# Calculated substitution energy, distance to the site's neighbours and change in volume per atom of point defects in crystals that contain lithium

Here we look at 7 point defects in crystals that contain lithium. For each one, MACE-MPA-0 calculations in MACE 0.3.16 gave the substitution energy, distance to the site's neighbours and change in volume per atom shown in the table.

```
crystal     crystal structure                                                             defect  substitution energy (eV)  mean distance to neighbours (Å)  change in volume (%)
Li5NCl2                  R-3m                                          O-doped, cell of 32 atoms                      -3.6                             2.11                  -1.2
LiCl                     R-3m  Pb-doped, +1% biaxial strain in the (111) plane, cell of 32 atoms                       3.2                             2.83                   2.1
SrLi4S2Br2             P4/mmm                                         Ag-doped, cell of 36 atoms                       1.5                             2.40                   0.4
Cs2LiCl3                 Cmcm                                         Te-doped, cell of 24 atoms                       3.3                             2.71                   5.5
LiHg                CsCl type                                         Au-doped, cell of 32 atoms                      -0.3                             2.79                  -1.1
LiFeP                  P4/nmm                                         Mn-doped, cell of 24 atoms                       0.0                             2.23                   0.5
Li3FeN2                  Ibam                                         Ag-doped, cell of 24 atoms                       2.7                             2.42                   5.0
```

Where the substitution energy is higher, the change in volume per atom is usually larger too. One pair that goes against it is Pb-doped LiCl (substitution energy 3.2 eV, change in volume per atom 2.1 %) and Ag-doped Li3FeN2 (substitution energy 2.7 eV, change in volume per atom 5.0 %). Pb-doped LiCl has the higher substitution energy, yet its change in volume per atom is smaller. Te-doped Cs2LiCl3 has the highest substitution energy, 3.3 eV, and O-doped Li5NCl2 the lowest, -3.6 eV. All defects here are neutral. Their energies assume that atoms are exchanged with the pure elements.